**Calculated maximum zone-centre phonon frequency without LO shift and formation energy of crystals of space group P4/mmm that contain tellurium**

Below are 8 crystals of space group P4/mmm that contain tellurium with their maximum zone-centre phonon frequency without LO shift and formation energy. Every value comes from a PBEsol calculation in VASP.

| crystal | max. phonon at Γ, no LO shift (cm⁻¹) | formation energy (eV/atom) |
|---|---|---|
| AlSnTe2 | 114 | -0.19 |
| ScTlTe2 | 105 | -0.45 |
| Li2InPTe | 446 | -0.48 |
| Pb2TeS | 96 | -0.37 |
| InSnTe2 | 104 | -0.28 |
| MgSnTeS | 212 | -0.61 |
| Li2GaPTe | 422 | -0.47 |
| Li2AlPTe | 445 | -0.53 |

The maximum zone-centre phonon frequency without LO shift ranges from 96 cm⁻¹ for Pb2TeS to 446 cm⁻¹ for Li2InPTe. The maximum zone-centre phonon frequency without LO shift and the formation energy tend to move in opposite directions: a higher maximum zone-centre phonon frequency without LO shift usually comes with a lower formation energy. AlSnTe2 and Pb2TeS go against the tendency. With 114 cm⁻¹ against 96 cm⁻¹, the maximum zone-centre phonon frequency without LO shift of AlSnTe2 is higher, while its formation energy, -0.19 eV/atom, is higher than that of Pb2TeS, -0.37 eV/atom. Averaged over the 3 crystals that contain phosphorus, the maximum zone-centre phonon frequency without LO shift is 438 cm⁻¹. For the remaining crystals it is 126 cm⁻¹. In the series Li2AlPTe 445 cm⁻¹, Li2GaPTe 422 cm⁻¹, Li2InPTe 446 cm⁻¹, only one element changes, moving down its group, yet the maximum zone-centre phonon frequency without LO shift goes up at some steps and down at others. For ScTlTe2 and InSnTe2, the maximum zone-centre phonon frequencies without LO shift almost match at 105 cm⁻¹ and 104 cm⁻¹, yet the formation energies are clearly apart, -0.45 eV/atom against -0.28 eV/atom.